### Properties of crystals that contain niobium: formation energy, volume per atom and density

The following entries cover 14 crystals that contain niobium. Their formation energy, volume per atom and density are calculated values, obtained with PBEsol in VASP 6.6.1. The column of mean atomic mass is fixed by the formula of each crystal and is not a computed result.

| crystal | formation energy (eV/atom) | volume per atom (Å³) | mean atomic mass (u) | density (g/cm³) |
|---|---|---|---|---|
| Nb2Re (Fmmm) | -0.137 | 16.4 | 124.01 | 12.59 |
| Ta3NbNi8 (P3m1) | -0.249 | 12.5 | 92.11 | 12.27 |
| Ta3NbIr8 (P3m1) | -0.283 | 15.7 | 181.13 | 19.19 |
| TaNbTe8 (P422) | -0.304 | 28.7 | 129.47 | 7.50 |
| NbV2WSi4 (Pmm2) | -0.321 | 14.0 | 61.37 | 7.29 |
| Nb3Pt4 (I4/mmm) | -0.601 | 16.2 | 151.29 | 15.47 |
| TiNbAl3PtRu4 (Amm2) | -0.692 | 14.1 | 82.11 | 9.67 |
| Hf2Nb3C5 (R-3m) | -0.819 | 11.4 | 69.58 | 10.10 |
| NbVIr2O8 (Pm) | -1.738 | 10.7 | 54.69 | 8.47 |
| NbSnPb2O6 (I4/m) | -1.763 | 13.7 | 72.20 | 8.74 |
| Zr2HfTi2NbN6 (Amm2) | -1.806 | 10.8 | 52.80 | 8.14 |
| Nb3RuO8 (R-3) | -2.190 | 10.3 | 42.32 | 6.82 |
| NaNbO2 (P6_3/mmc) | -2.360 | 10.8 | 36.97 | 5.67 |
| NbVO5 (C2/m) | -2.507 | 12.8 | 31.98 | 4.14 |

A higher mean atomic mass generally goes with a larger volume per atom in this table, with some exceptions. The tendency does not hold for NbVIr2O8 and NbVO5. With a mean atomic mass of 54.69 u, NbVIr2O8 exceeds NbVO5 (31.98 u), while its volume per atom of 10.7 Å³ is smaller than the 12.8 Å³ of NbVO5. In this table the largest volume per atom belongs to TaNbTe8 (28.7 Å³) and the smallest to Nb3RuO8 (10.3 Å³).